Maximum gap near the Fermi level and distance to the site's neighbours of point defects in crystals that contain cadmium

Listed below are maximum gap near the Fermi level and distance to the site's neighbours of 11 point defects in crystals that contain cadmium. All values were calculated with r2SCAN using the unnamed code.

| crystal | crystal structure | defect | max. gap near the Fermi level (eV) | mean distance to neighbours (Å) |
|---|---|---|---|---|
| MgZn4CdO6 | Cm | Mn-doped, cell of 24 atoms | 0.4 | 2.06 |
| InCdSbTe | R3m | As-doped, cell of 28 atoms | 0.4 | 2.66 |
| CdSnP2 | I-42d | Ag-doped, cell of 32 atoms | 0.7 | 2.49 |
| CdGeP2 | I-42d | S-doped, cell of 32 atoms | 0.9 | 2.54 |
| Cd5Se4S | Imm2 | 12.5% Br | 0.9 | 2.91 |
| ZnCd6Se3S4 | R3m | As-doped, cell of 42 atoms | 1.0 | 2.59 |
| BaSrCd4P4 | C2/m | Se-doped, cell of 30 atoms | 1.1 | 2.90 |
| MnCdSe2 | Cm | P-doped, cell of 32 atoms | 1.1 | 2.47 |
| Cd2Si2As3P | C2 | Au-doped, cell of 32 atoms | 1.2 | 2.54 |
| CdCu2SiS4 | Pmn2_1 | Ag-doped, cell of 32 atoms | 1.6 | 2.54 |
| CdSnO3 | R-3 | Al-doped, cell of 40 atoms | 1.7 | 2.05 |

For Mn-doped MgZn4CdO6 and Al-doped CdSnO3 the distances to the site's neighbours are nearly equal, 2.06 Å and 2.05 Å, while the maximum gaps near the Fermi level differ clearly, 0.4 eV and 1.7 eV. Across these crystals, distance to the site's neighbours and maximum gap near the Fermi level appear unrelated.